Below are calculated net spin moments per atom outside the frozen 4f shells for 14 crystals of four elements. The calculations used r2SCAN and ran in VASP 6.6.1. The atom positions and cell shapes come from an earlier relaxation with PBE+U. Unlike the other values, the mean atomic mass is fixed by the formula alone.

\begin{tabular}{lrr}
\hline
crystal & mean atomic mass (u) & net moment per atom, without frozen 4f (μB) \\
\hline
HoFe3B4O12 (R32) & 28.4 & 0.250 \\
Li3TmV4O12 (P1) & 29.3 & 0.100 \\
LiNdCr2O6 (Pmc2\_1) & 35.1 & 0.400 \\
LiNdNi6O8 (Pmm2) & 39.5 & 0.009 \\
CaNdFeO4 (Cmc2\_1) & 43.5 & 0.000 \\
CaNd3Mn4O12 (Pm) & 44.2 & 0.750 \\
Rb3HoV2O8 (P-3m1) & 46.5 & 0.000 \\
NdV2TlO8 (P4/nnc) & 48.2 & 0.000 \\
Sm2MnNiO6 (P2\_1/c) & 51.0 & 0.500 \\
Ba2ErNi3O8 (P4/mmm) & 53.3 & 0.214 \\
Ba2SmFe3O7 (Fmm2) & 54.2 & 0.000 \\
CsTmCrO4 (Imm2) & 59.7 & 0.285 \\
LiTm4MnO8 (Cmmm) & 61.8 & 0.000 \\
Sm2NiPtO6 (P2\_1/c) & 65.0 & 0.200 \\
\hline
\end{tabular}

Compare CaNdFeO4 and CaNd3Mn4O12. Their mean atomic mass barely differs: 43.5 u against 44.2 u. Their net spin moment per atom outside the frozen 4f shells does: 0.000 μB against 0.750 μB. In this set, the net spin moment per atom outside the frozen 4f shells does not track the mean atomic mass. The two seem unrelated. On average, the net spin moment per atom outside the frozen 4f shells is 0.417 μB for the 3 crystals that contain manganese, and 0.133 μB for the others.